This table gives calculated maximum atomic spin moment and Debye temperature for 14 crystals of the Cu3Au type that contain cobalt. The method is PBEsol, and the calculations were done in VASP. Unlike the other columns, the mean atomic mass needs no calculation. The formula fixes it.

\begin{tabular}{lrrr}
\hline
crystal & max. spin moment of an atom (μB) & mean atomic mass (u) & elastic Debye temperature (K) \\
\hline
Co3Mo & 0.2 & 68.2 & 582.8 \\
Co3W & 0.2 & 90.2 & 524.5 \\
Co3Ge & 1.0 & 62.4 & 448.0 \\
HfCo3 & 1.0 & 88.8 & 382.0 \\
CoCu3 & 1.3 & 62.4 & 372.0 \\
CoAg3 & 1.6 & 95.6 & 251.9 \\
Co3Ni & 1.6 & 58.9 & 542.2 \\
Co3Au & 1.7 & 93.4 & 417.7 \\
Co3Ag & 1.7 & 71.2 & 431.4 \\
Co3Pt & 1.7 & 93.0 & 427.8 \\
Co3Pd & 1.7 & 70.8 & 479.6 \\
CoPd3 & 2.0 & 94.5 & 365.9 \\
MnCo3 & 2.2 & 57.9 & 630.2 \\
FeCo3 & 2.5 & 58.2 & 495.8 \\
\hline
\end{tabular}

There is a broad trend in the table. A higher Debye temperature tends to go with a lower mean atomic mass, though not in every case. Compare Co3W with CoCu3. With 524.5 K against 372.0 K, Co3W has the higher Debye temperature. Its mean atomic mass, however, is higher, at 90.2 u against 62.4 u. One element is exchanged down its group, and the Debye temperature goes down with each exchange: Co3Ni 542.2 K, Co3Pd 479.6 K, Co3Pt 427.8 K.